**Results for crystals that contain hafnium: band gap and effective electron mass**

The band gap and effective electron mass of 7 crystals that contain hafnium were computed at the PBE+U level with VASP. The table below gives the results. All structures were taken from prior relaxations with PBEsol. The mean atomic masses were derived from the formulas alone.

\begin{tabular}{lrrr}
\hline
crystal & band gap (eV) & mean atomic mass (u) & electron mass (mₑ) \\
\hline
KEuHfNbO6 (F-43m) & 1.0 & 56 & 0.45 \\
Zr2HfTiO8 (Pm) & 3.6 & 45 & 1.16 \\
KYHf2O6 (I-42m) & 4.2 & 58 & 1.39 \\
HfWO5 (Pmc2\_1) & 0.8 & 63 & 1.79 \\
HfMoO5 (Pmc2\_1) & 0.6 & 51 & 2.06 \\
Hf2WMoO10 (Pm) & 0.6 & 57 & 2.25 \\
Zr3HfO8 (Cm) & 4.5 & 48 & 2.43 \\
\hline
\end{tabular}

The largest effective electron mass in the table belonged to Zr3HfO8 (2.43 mₑ), the smallest to KEuHfNbO6 (0.45 mₑ). No clear relation between the effective electron mass and the band gap appeared in this table.